A table of ionisation energy and mean nearest-neighbour distance for films that contain zinc

We calculated the ionisation energy and mean nearest-neighbour distance of 8 films that contain zinc with r2SCAN, using VASP 6.6.1, and collect the results here.

| crystal | crystal structure | film | ionisation energy (eV) | mean nearest-neighbour distance (Å) |
|---|---|---|---|---|
| ZnSnSb2(110) | I-42d | 4.5 Å | 5.0 | 2.6666 |
| ZnAlSbTe(11-20) | R3m | 4.3 Å | 5.5 | 2.5985 |
| MgZn3CdSe5(100) | Imm2 | 8.2 Å | 6.0 | 2.4460 |
| ZnCd2SeS2(100) | I-4m2 | 8.1 Å | 6.0 | 2.4248 |
| ZnAlAsSe(11-20) | R3m | 6.0 Å | 5.7 | 2.4019 |
| MgZn2CdS4(010) | Cm | 5.9 Å | 6.4 | 2.3272 |
| ZnHgS2(11-20) | R3m | 4.0 Å | 6.1 | 2.3130 |
| Zn2AgBO4(100) | I-42m | 9.5 Å | 6.6 | 1.7030 |

- In this table, Zn2AgBO4(100) has the highest ionisation energy, at 6.6 eV, and ZnSnSb2(110) the lowest, at 5.0 eV.
- In general, crystals with a larger mean nearest-neighbour distance have a lower ionisation energy, although the relation is only approximate.
- One exception is MgZn3CdSe5(100), with a mean nearest-neighbour distance of 2.4460 Å and an ionisation energy of 6.0 eV, compared with ZnAlAsSe(11-20), with a mean nearest-neighbour distance of 2.4019 Å and an ionisation energy of 5.7 eV. Its mean nearest-neighbour distance is larger, but its ionisation energy is higher.